**Computed maximum shift of a host atom and defect formation energy of selected point defects in crystals that contain phosphorus**

The maximum shift of a host atom and defect formation energy shown for the following 11 point defects in crystals that contain phosphorus were obtained by calculation, with PET-OMat-S+D3(BJ) as the method and UPET as the code.

```
crystal	crystal structure	defect	max. shift of a host atom (Å)	defect formation energy (eV)
Sr3GaP3	Cmce	Sr vacancy (8-fold site), cell of 27 atoms	0.259	4.3
GaP	wurtzite	P vacancy, −1.5% biaxial strain in the (0001) plane, cell of 35 atoms	0.188	3.2
BP	I-4m2	B vacancy, +1.6% biaxial strain in the (001) plane, cell of 31 atoms	0.048	3.1
GaIn2P3	P3m1	P interstitial, cell of 25 atoms	1.154	2.5
InP	zinc blende	P-on-In antisite, cell of 32 atoms	0.244	2.4
In4AsP3	P-43m	In-on-As antisite, cell of 32 atoms	0.125	2.4
AlP	Pa-3	P vacancy, cell of 31 atoms	0.523	2.3
Al2InAsP2	P3m1	As-on-Al antisite (next to 3 As and 1 P), cell of 54 atoms	0.131	2.2
Ga4In2As3P3	Cm	As-on-In antisite (next to 4 As), cell of 24 atoms	0.074	1.4
AlGa2In3As3P3	P31m	H interstitial, cell of 37 atoms	0.815	1.0
ZnGeP2	I-42d	P-on-Ge antisite, cell of 32 atoms	0.105	0.8
```

Among these crystals, the P interstitial in GaIn2P3 has the largest maximum shift of a host atom (1.154 Å) and the B vacancy in BP the smallest (0.048 Å). No clear trend links the maximum shift of a host atom to the defect formation energy in the data shown.